**Calculated minimum direct gaps of crystals that contain nitrogen**

Below are 9 crystals that contain nitrogen with their minimum direct gaps. The values come from calculations with GLLB-SC, run in GPAW. Before these calculations, the structures were relaxed with r2SCAN. The calculations do not give the mean atomic mass. The formula does.

```
crystal	structure	minimum direct gap (eV)	mean atomic mass (u)
ZnGe2SnN4	Cm	1.3	48
AlIn2N3	Cc	1.6	50
YSc2InN4	C2/m	2.8	44
Hf2CN4	P-3m1	4.4	61
GaAlN2	I-42d	4.6	31
GaAl3N4	P3m1	5.3	26
SrSi6N8	Imm2	6.0	25
AlBN2	P3m1	6.4	16
MgSiN2	Pna2_1	7.1	20
```

The largest value of the minimum direct gap is 7.1 eV, for MgSiN2. The smallest is 1.3 eV, for ZnGe2SnN4. The minimum direct gap and the mean atomic mass tend to move in opposite directions. A larger minimum direct gap mostly goes with a lower mean atomic mass. The tendency does not hold for Hf2CN4 and ZnGe2SnN4. The minimum direct gap of Hf2CN4 is larger (4.4 eV, against 1.3 eV for ZnGe2SnN4). Its mean atomic mass is higher (61 u, against 48 u).